**Density of states near the Fermi level and maximum atomic spin moment for a set of films with (10-10) faces**

For 9 films with (10-10) faces, we calculated the density of states near the Fermi level and maximum atomic spin moment with PBEsol, using SIESTA, and collect the results in the following table. The geometries entering these calculations come from a prior relaxation with PBE.

```
crystal         crystal structure                   film  DOS within 0.2 eV of the Fermi level (states/eV per atom)  max. spin moment of an atom (μB)
Co2Rh(10-10)            CdI2 type                  6.8 Å                                                      1.384                               2.0
MnCdTe2(10-10)              P-3m1                 11.0 Å                                                      0.295                               4.4
NiAu(10-10)                  R-3m                  6.5 Å                                                      1.600                               0.7
CrSb(10-10)             NiAs type                  7.0 Å                                                      0.421                               3.2
Co2Pd(10-10)             P6_3/mmc                 14.5 Å                                                      1.307                               2.0
CoRu(10-10)                 P-3m1                  6.9 Å                                                      1.337                               1.8
NbMnAs2(10-10)              P-3m1                  6.2 Å                                                      0.558                               3.5
Zr2VN3(10-10)                   –  8 Å, V at the surface                                                      0.612                               1.0
CoRh(10-10)                  R-3m                  5.3 Å                                                      1.614                               2.0
```

In most cases, a higher density of states near the Fermi level goes together with a smaller maximum atomic spin moment. A comparison of Co2Rh(10-10) with Zr2VN3(10-10) runs against this tendency: Co2Rh(10-10) has a higher density of states near the Fermi level (1.384 states/eV per atom against 0.612 states/eV per atom), and yet its maximum atomic spin moment, 2.0 μB, is larger than the 1.0 μB of Zr2VN3(10-10). Here, too, the tendency does not hold for CoRh(10-10) compared with CoRu(10-10). With 1.614 states/eV per atom, CoRh(10-10) has the higher density of states near the Fermi level of the two (against 1.337 states/eV per atom for CoRu(10-10)), but its maximum atomic spin moment, 2.0 μB, is larger than that of CoRu(10-10), 1.8 μB. At the two ends of the range in maximum atomic spin moment are MnCdTe2(10-10), with 4.4 μB, and NiAu(10-10), with 0.7 μB.